Mean nearest-neighbour distance and band gap of crystals of space group I-4

For 13 crystals of space group I-4, mean nearest-neighbour distance and band gap were calculated with PBE+D3(BJ) in GPAW, and the table gives the results.

```json
[
  {"crystal": "BPO4", "mean nearest-neighbour distance (Å)": 1.485, "band gap (eV)": 7.3},
  {"crystal": "BAsO4", "mean nearest-neighbour distance (Å)": 1.519, "band gap (eV)": 4.3},
  {"crystal": "Si4GeC5", "mean nearest-neighbour distance (Å)": 1.895, "band gap (eV)": 1.5},
  {"crystal": "Si4SnC5", "mean nearest-neighbour distance (Å)": 1.913, "band gap (eV)": 1.6},
  {"crystal": "AlGaCu2S4", "mean nearest-neighbour distance (Å)": 2.278, "band gap (eV)": 1.2},
  {"crystal": "GaInCu2S4", "mean nearest-neighbour distance (Å)": 2.319, "band gap (eV)": 0.4},
  {"crystal": "Ga2HgS4", "mean nearest-neighbour distance (Å)": 2.347, "band gap (eV)": 1.7},
  {"crystal": "GaInCu2Se4", "mean nearest-neighbour distance (Å)": 2.437, "band gap (eV)": 0.0},
  {"crystal": "Ga2CdSe4", "mean nearest-neighbour distance (Å)": 2.470, "band gap (eV)": 1.4},
  {"crystal": "Ga2HgSe4", "mean nearest-neighbour distance (Å)": 2.476, "band gap (eV)": 1.0},
  {"crystal": "GaInCu2Te4", "mean nearest-neighbour distance (Å)": 2.598, "band gap (eV)": 0.3},
  {"crystal": "Ga2HgTe4", "mean nearest-neighbour distance (Å)": 2.670, "band gap (eV)": 0.8},
  {"crystal": "GaInAg2Te4", "mean nearest-neighbour distance (Å)": 2.692, "band gap (eV)": 0.3}
]
```

The band gap is largest for BPO4 and smallest for GaInCu2Se4. Broadly, band gap falls as mean nearest-neighbour distance rises.

The tendency fails for Ga2HgTe4 and GaInCu2Se4: mean nearest-neighbour distance 2.670 Å against 2.437 Å, band gap 0.8 eV against 0.0 eV. The crystal with the larger mean nearest-neighbour distance, Ga2HgTe4, has the larger band gap. For GaInCu2S4 0.4 eV, GaInCu2Se4 0.0 eV, GaInCu2Te4 0.3 eV, which differ only in one element from the same group, the band gap follows no single direction.